A table of crystals that contain zinc with their volume per atom and Fermi velocity

Calculations with PBE in GPAW 26.7.0 supply the volume per atom and Fermi velocity of 11 crystals that contain zinc, and these values make up the table below.

| crystal | structure | volume per atom (Å³) | mean Fermi velocity (×10⁵ m/s) |
|---|---|---|---|
| MgZn | R-3m | 18.8 | 11.4 |
| MnZnPd2 | Pmmm | 14.7 | 6.3 |
| CaZn2 | P6/mmm | 21.9 | 5.9 |
| LiZn3 | Fm-3m | 14.3 | 13.1 |
| ZnSnS2 | P4/mmm | 19.0 | 7.0 |
| ZnHgBiBr | P3m1 | 35.2 | 3.5 |
| Zn3Cd | Pmm2 | 17.1 | 11.0 |
| ZnAg2 | I4/mmm | 16.7 | 11.4 |
| ZnPd | CsCl type | 14.4 | 6.6 |
| ZnSiSb2 | P3m1 | 28.4 | 3.8 |
| ZnSiSbP | Pmm2 | 23.5 | 3.1 |

In most cases, the crystals whose Fermi velocity is higher are those whose volume per atom is smaller. Consider, as a counterexample, MgZn and ZnPd. The Fermi velocity is 11.4 ×10⁵ m/s for MgZn and 6.6 ×10⁵ m/s for ZnPd, whereas the volume per atom is 18.8 Å³ and 14.4 Å³, so the volume per atom of MgZn is larger despite its higher Fermi velocity. Of the crystals in the table, ZnHgBiBr has the largest volume per atom, at 35.2 Å³, and LiZn3 the smallest, at 14.3 Å³.